This table holds calculated maximum gap near the Fermi level and distance to the site's neighbours for 20 indium-doped crystals. The method is PBEsol, and the program is GPAW.

| crystal | crystal structure | defect | max. gap near the Fermi level (eV) | mean distance to neighbours (Å) |
|---|---|---|---|---|
| MgCdS2 | P3m1 | In-doped, cell of 36 atoms | 1.7 | 2.5617 |
| HfSiC2 | R3m | In-doped, cell of 28 atoms | 1.3 | 2.2867 |
| SiGeSnN4 | Cm | In-doped, cell of 28 atoms | 0.9 | 2.1598 |
| Ga2HgS4 | I-4 | In-doped, cell of 35 atoms | 1.5 | 2.5371 |
| GeO2 | P4_2/mnm | In-doped, cell of 24 atoms | 1.4 | 2.0782 |
| Cd6SeS5 | Cm | In-doped, cell of 36 atoms | 0.9 | 2.5859 |
| Al4GaSb2As3 | Imm2 | In-doped, cell of 30 atoms | 0.7 | 2.6660 |
| KGaF4 | I-4m2 | In-doped, cell of 30 atoms | 4.6 | 1.9992 |
| SiGe | Cm | In-doped, cell of 30 atoms | 0.3 | 2.5600 |
| Al6As5P | P3m1 | In-doped, cell of 36 atoms | 1.2 | 2.5933 |
| Zn2TeSe | R3m | In-doped, cell of 28 atoms | 0.5 | 2.7352 |
| ZnCd3Se4 | P-43m | In-doped, cell of 32 atoms | 0.5 | 2.6471 |
| Si3Ge2 | Cm | In-doped, cell of 30 atoms | 0.4 | 2.5432 |
| ZnTe | wurtzite | In-doped, cell of 36 atoms | 1.0 | 2.8569 |
| CsGeBr3 | R3m | In-doped, cell of 35 atoms | 0.4 | 2.8296 |
| CdSnF6 | R-3 | In-doped, cell of 32 atoms | 3.4 | 2.1352 |
| SiGeO4 | Cmmm | In-doped, cell of 24 atoms | 2.3 | 2.0676 |
| SrCaF4 | R-3m | In-doped, −1.5% biaxial strain in the (0001) plane, cell of 24 atoms | 3.9 | 2.4165 |
| SiPbC2 | P-4m2 | In-doped, cell of 32 atoms | 1.1 | 2.2008 |
| Ge2SiN4 | P1 | In-doped, cell of 28 atoms | 2.6 | 2.0490 |

As distance to the site's neighbours rises, maximum gap near the Fermi level mostly falls. In-doped ZnTe and In-doped SiGe break the pattern. The distance to the site's neighbours of In-doped ZnTe is larger (2.8569 Å against 2.5600 Å), but its maximum gap near the Fermi level is larger (1.0 eV against 0.3 eV).

In-doped SiGeSnN4 and In-doped CdSnF6 have nearly the same distance to the site's neighbours (2.1598 Å and 2.1352 Å) but clearly different maximum gaps near the Fermi level (0.9 eV and 3.4 eV). The distance to the site's neighbours is largest for In-doped ZnTe, at 2.8569 Å, and smallest for In-doped KGaF4, at 1.9992 Å. The 3 entries that contain zinc average 2.7464 Å in distance to the site's neighbours, against 2.3688 Å for all other entries.